This table reports the density, Young's modulus and elastic constant C11 of 11 crystals that contain barium, calculated with PBEsol using CP2K. The column of mean atomic masses is derived from the formulas rather than computed.

| crystal | structure | density (g/cm³) | Young's modulus (GPa) | C11 (GPa) | mean atomic mass (u) |
|---|---|---|---|---|---|
| Ba2NbGaO6 | P4/mmm | 6.6 | 246.43 | 307 | 53 |
| Ba2ZrSnO6 | P4/mmm | 6.5 | 235.61 | 274 | 58 |
| KBaNbPbO6 | F-43m | 6.5 | 204.32 | 271 | 57 |
| BaPd2GeP | P4mm | 7.5 | 101.37 | 144 | 91 |
| BaSr3Sb2O | I4mm | 4.9 | 62.98 | 82 | 94 |
| BaF2 | fluorite | 5.0 | 59.58 | 94 | 58 |
| BaSr2CaSb2O | I4mm | 4.7 | 57.86 | 81 | 87 |
| BaCdF4 | R-3m | 5.5 | 41.75 | 87 | 54 |
| BaSnPCl | R3m | 4.3 | 36.57 | 56 | 81 |
| BaCl2 | fluorite | 3.5 | 33.89 | 54 | 69 |
| BaHgF4 | R-3m | 6.7 | 21.81 | 80 | 69 |

The lowest Young's modulus is found for BaHgF4 (21.81 GPa), the highest Young's modulus for Ba2NbGaO6 (246.43 GPa). Crystals with a higher elastic constant C11 tend to have a higher Young's modulus as well.

One deviation concerns BaF2 and BaSr3Sb2O, where the elastic constant C11 is higher for BaF2 (94 GPa, compared with 82 GPa for BaSr3Sb2O) but the Young's modulus of BaF2 (59.58 GPa) is lower than that of BaSr3Sb2O (62.98 GPa). Splitting the table into the 5 crystals that contain oxygen and the rest gives mean values of Young's modulus of 161.44 GPa and 49.16 GPa, respectively.